Below are 11 sheets that contain selenium with their layer spacing and mean nearest-neighbour distance. All values were calculated with PET-MAD-S 1.6+D3(BJ) in UPET 0.3.1.

| crystal | form | layer spacing (Å) | mean nearest-neighbour distance (Å) |
|---|---|---|---|
| Bi2TeSe2 | 3 layers | 9.883 | 2.9334 |
| ZrSe2 | 2 layers | 6.137 | 2.6894 |
| Sn2SeS3 | 3 layers | 5.998 | 2.5935 |
| HfSe2 | 3 layers | 6.219 | 2.6640 |
| Sc2Te2Se | parallel, Te over Sc | 9.935 | 2.7835 |
| HfSeS | 4 layers | 6.008 | 2.5835 |
| AlIn3Se4 | 4 layers | 4.887 | 2.5415 |
| GaInSe2 | turned 180°, Se over In | 8.248 | 2.5583 |
| SnSeS | parallel, Se over Se | 6.052 | 2.6285 |
| ZrSeS | 5 layers | 5.945 | 2.6075 |
| Hf4TiSe10 | 2 layers | 6.175 | 2.6266 |

The mean nearest-neighbour distance is largest for Bi2TeSe2, at 2.9334 Å, and smallest for AlIn3Se4, at 2.5415 Å. In most cases a larger layer spacing goes with a larger mean nearest-neighbour distance, although there are exceptions. Take GaInSe2 and SnSeS, which do not fit: the layer spacing of GaInSe2 is larger (8.248 Å, against 6.052 Å for SnSeS), whilst its mean nearest-neighbour distance is smaller (2.5583 Å, against 2.6285 Å).